**The lattice parameter c and volume per atom of crystals of space group P4/mmm**

The table lists 8 crystals of space group P4/mmm with their lattice parameter c and volume per atom. All values were calculated with PBE+D2 in Quantum ESPRESSO.

| crystal | c (Å) | volume per atom (Å³) |
|---|---|---|
| ScTiCu2 | 6.3415 | 15.90 |
| Mg2TeSe | 5.7080 | 23.49 |
| LiAsSe2 | 5.2873 | 19.39 |
| YInN2 | 4.7996 | 13.83 |
| YScN2 | 4.6943 | 13.03 |
| YAlN2 | 4.5817 | 12.20 |
| ScAlN2 | 4.3380 | 10.11 |
| V2CN | 4.1241 | 8.76 |

- The volume per atom ranges from 8.76 Å³ for V2CN to 23.49 Å³ for Mg2TeSe.
- The volume per atom and the lattice parameter c tend to rise together. A larger volume per atom usually comes with a larger lattice parameter c.
- An exception to the trend: Mg2TeSe has a larger volume per atom than ScTiCu2 (23.49 Å³ against 15.90 Å³), but a smaller lattice parameter c (5.7080 Å against 6.3415 Å).
- Of the crystals in the table, 5 contain nitrogen. They average 11.59 Å³ in volume per atom. The remaining crystals average 19.59 Å³.